### Calculated values of minimum direct gap and effective hole mass for crystals of three elements

The table below gives the minimum direct gap and effective hole mass for 7 crystals of three elements. All values were obtained from WC calculations carried out in SIESTA. The geometries underlying these results were relaxed with PBEsol in a preceding step.

```
crystal            minimum direct gap (eV)  hole mass (mₑ)
HfSiO4 (I4_1/amd)                      5.6           2.215
K5Br2Cl3 (R-3m)                        4.7           1.874
AlGaO3 (R3m)                           2.6           0.771
Si2Se3S (C2)                           2.5           0.897
Ba2ZnH6 (I4/mmm)                       2.4           0.289
AlIn5P6 (P-4m2)                        1.0           0.171
BaCa2As2 (Cmc2_1)                      0.9           0.362
```

A larger minimum direct gap is, for most of the crystals, accompanied by a larger effective hole mass. This trend is not without exceptions. AlGaO3 has a larger minimum direct gap than Si2Se3S (2.6 eV against 2.5 eV), yet its effective hole mass is smaller (0.771 mₑ against 0.897 mₑ). With a minimum direct gap of 5.6 eV, HfSiO4 stands at the upper end of the range, while BaCa2As2, at 0.9 eV, marks the lower end.